GPAW 26.7.0 calculations at the r2SCAN level gave the maximum atomic spin moment and volume per atom of the 9 crystals that contain iron listed here. Unlike the other columns, the mean atomic mass follows directly from the formula.

| crystal | max. spin moment of an atom (μB) | mean atomic mass (u) | volume per atom (Å³) |
|---|---|---|---|
| FeH4Cl2O2 (C2/m) | 3.535 | 18.1 | 12.381 |
| ZrFe6Ge6 (P6/mmm) | 2.514 | 66.3 | 14.011 |
| FeNi (P4/mmm) | 2.930 | 57.3 | 11.243 |
| LaFeCo (Imma) | 2.712 | 84.6 | 17.432 |
| Fe3Pt (Cu3Au type) | 3.073 | 90.7 | 13.259 |
| MnGa4FeO8 (F-43m) | 4.375 | 37.0 | 10.779 |
| Fe6NiPt (P-6m2) | 3.015 | 73.6 | 12.690 |
| Fe4Co5Ni (P4/mmm) | 3.047 | 57.7 | 11.337 |
| FeF2 (rutile) | 3.592 | 31.3 | 12.153 |

The volume per atom ranges from 10.779 Å³ for MnGa4FeO8 to 17.432 Å³ for LaFeCo. Crystals with a higher mean atomic mass mostly have a larger volume per atom. Compare FeNi and FeH4Cl2O2: the mean atomic mass is 57.3 u against 18.1 u, the volume per atom 11.243 Å³ against 12.381 Å³, so FeNi combines a higher mean atomic mass with a volume per atom that is smaller.